What follows are the calculated basal-plane Drude plasma energy, basal-plane product of resistivity and mean free path and mean nearest-neighbour distance of 7 crystals of three elements. The method was PBEsol, and the program was the unnamed code.

```
crystal           basal-plane Drude plasma energy (eV)  basal-plane product of resistivity and mean free path (×10⁻¹⁶ Ω m²)  mean nearest-neighbour distance (Å)
Al3CoCu (P3m1)                                    5.11                                                                12.95                                 2.41
TaVC (P3m1)                                       2.52                                                                27.45                                 2.08
CaNi2P2 (I4/mmm)                                  4.31                                                                13.71                                 2.40
Cu2AgPt (P4mm)                                    6.98                                                                 8.32                                 2.54
HfMoSi (P3m1)                                     4.55                                                                10.99                                 2.53
PtRhRu2 (P4mm)                                    8.70                                                                 3.94                                 2.65
MoGeC2 (R3m)                                      3.59                                                                15.18                                 1.99
```

As a rule, the basal-plane product of resistivity and mean free path is smaller where the mean nearest-neighbour distance is larger. The tendency does not hold for TaVC and MoGeC2. Of the two, TaVC has the larger mean nearest-neighbour distance, at 2.08 Å compared with 1.99 Å. But its basal-plane product of resistivity and mean free path of 27.45 ×10⁻¹⁶ Ω m² is larger than the 15.18 ×10⁻¹⁶ Ω m² of MoGeC2. The mean nearest-neighbour distance spans a range from 1.99 Å for MoGeC2 to 2.65 Å for PtRhRu2.